The table below gives ionisation energy and band gap for 12 films that contain oxygen, calculated with HSE06 using the unnamed plane-wave code. The crystal structures were relaxed beforehand with a different method, r2SCAN.

| crystal | crystal structure | film | ionisation energy (eV) | band gap (eV) |
|---|---|---|---|---|
| NaCoO2(11-20) | R-3m | 10.1 Å | 4.883 | 2.528 |
| ScGaCu2O4(11-20) | P-3m1 | 4.6 Å | 4.945 | 2.143 |
| Ba2Sr2P2O(100) | I4/mmm | 12.1 Å | 2.433 | 0.349 |
| LuVO4(110) | I4_1/amd | 5.0 Å | 8.688 | 4.655 |
| LiNbO2(11-20) | P6_3/mmc | 5.7 Å | 3.049 | 0.669 |
| Li2MgZrO4(100) | I-4m2 | 6.3 Å | 6.033 | 4.515 |
| CaRu2O6(11-20) | P-31m | 5.2 Å | 5.332 | 0.727 |
| Th2CeO6(001) | Immm | 17.5 Å | 5.236 | 3.260 |
| ZrO2(101) | P4_2/nmc | 14.7 Å | 7.760 | 5.280 |
| AuO(001) | C2/c | 5.1 Å | 6.504 | 0.767 |
| ThHfSi2O8(100) | I-4m2 | 10.3 Å | 8.060 | 5.789 |
| ZrTiO4(100) | Pmma | 5.8 Å | 7.440 | 3.795 |

Across the table, a larger band gap tends to go with a higher ionisation energy. Compare NaCoO2(11-20) with CaRu2O6(11-20). Although NaCoO2(11-20) has the larger band gap (2.528 eV, against 0.727 eV), its ionisation energy of 4.883 eV is lower than the 5.332 eV of CaRu2O6(11-20). LuVO4(110) has the highest ionisation energy in the table, at 8.688 eV. The lowest ionisation energy belongs to Ba2Sr2P2O(100), at 2.433 eV.